# Crystals of space group C2/c and their minimum optical phonon frequency, band gap and mean nearest-neighbour distance

The table below lists the minimum optical phonon frequency, band gap and mean nearest-neighbour distance of 15 crystals of space group C2/c, calculated with PBEsol in the unnamed plane-wave code.

```
crystal    min. optical phonon at Γ (cm⁻¹)  band gap (eV)  mean nearest-neighbour distance (Å)
Ge3TeSe2                               -86           0.00                               2.7924
LaNbSe4                                 41           0.00                               2.5919
AlInS2                                  25           0.38                               2.4317
Sr2ScBiO6                              -88           1.93                               2.1785
Ca2In2O5                              -178           1.07                               2.1463
Sc2AlN3                                127           0.45                               2.1239
SbO2                                    82           2.26                               2.0065
Co5B2                                  110           0.00                               1.9989
VAg3O4                                  41           0.81                               1.8950
Ta2O5                                   82           3.16                               1.8930
KAgSiO3                                -42           1.57                               1.8855
NaMgAlO3                              -145           2.54                               1.8834
Ge2SnO6                                 57           2.25                               1.7799
CaCdSi2O6                               75           3.53                               1.7470
CaMgSi2O6                              110           5.07                               1.7337
```

Ge3TeSe2 has the largest mean nearest-neighbour distance, 2.7924 Å, and CaMgSi2O6 the smallest, 1.7337 Å. Crystals with a larger band gap mostly have a smaller mean nearest-neighbour distance. An exception is Sr2ScBiO6: its band gap is larger than that of Co5B2 (1.93 eV against 0.00 eV), yet its mean nearest-neighbour distance is larger (2.1785 Å against 1.9989 Å).

With PBEsol, calculated band gaps tend to come out smaller than measured ones. When a phonon frequency in the table is negative, it is really imaginary. The structure is then not stable in the form given.